Calculated defect formation energy, outward shift of the neighbours and maximum shift of a host atom of aluminium vacancies

The defect formation energy, outward shift of the neighbours and maximum shift of a host atom of 11 aluminium vacancies were calculated with PBE, using VASP 6.6.1, and are collected in the table.

| crystal | crystal structure | defect | defect formation energy (eV) | mean outward shift of neighbours (Å) | max. shift of a host atom (Å) |
|---|---|---|---|---|---|
| Al2GaN3 | P3m1 | Al vacancy (site 2 of 2), +2% biaxial strain in the (0001) plane, cell of 23 atoms | 8.686 | 0.254 | 0.259 |
| AlN | wurtzite | Al vacancy, −1.5% biaxial strain in the (0001) plane, cell of 35 atoms | 6.352 | 0.178 | 0.237 |
| ScAlN2 | C2/m | Al vacancy, +1% biaxial strain in the (11-20) plane, cell of 35 atoms | 7.514 | 0.147 | 0.161 |
| YScAlN3 | P3m1 | Al vacancy, cell of 23 atoms | 7.368 | 0.143 | 0.161 |
| Al2AsP | R3m | Al vacancy (next to 1 As and 3 P), cell of 27 atoms | 4.825 | 0.020 | 0.188 |
| Al2In3P5 | R3m | Al vacancy (site 2 of 2), cell of 29 atoms | 4.746 | -0.001 | 0.378 |
| TaNbAl6 | C2/m | Al vacancy (next to 8 Al, 3 Nb and 1 Ta), cell of 23 atoms | 2.650 | -0.054 | 0.132 |
| Sr5Al9 | R-3m | Al vacancy (3-fold site), cell of 27 atoms | 0.861 | -0.059 | 0.156 |
| Al2InBP4 | P3m1 | Al vacancy (site 2 of 2), cell of 31 atoms | 3.647 | -0.065 | 0.267 |
| AlAs | zinc blende | Al vacancy, cell of 53 atoms | 2.863 | -0.079 | 0.079 |
| BaSrAl8 | C2/m | Al vacancy (site 1 of 3), cell of 29 atoms | 1.302 | -0.102 | 0.166 |

On the whole, the defect formation energy is higher where the outward shift of the neighbours is larger. The Al vacancy in TaNbAl6 and the Al vacancy in Al2InBP4 go against this: the Al vacancy in TaNbAl6 has the larger outward shift of the neighbours (-0.054 Å against -0.065 Å), yet its defect formation energy is lower (2.650 eV against 3.647 eV). The Al vacancy in Al2GaN3 has the highest defect formation energy in the table (8.686 eV) and the Al vacancy in Sr5Al9 the lowest (0.861 eV).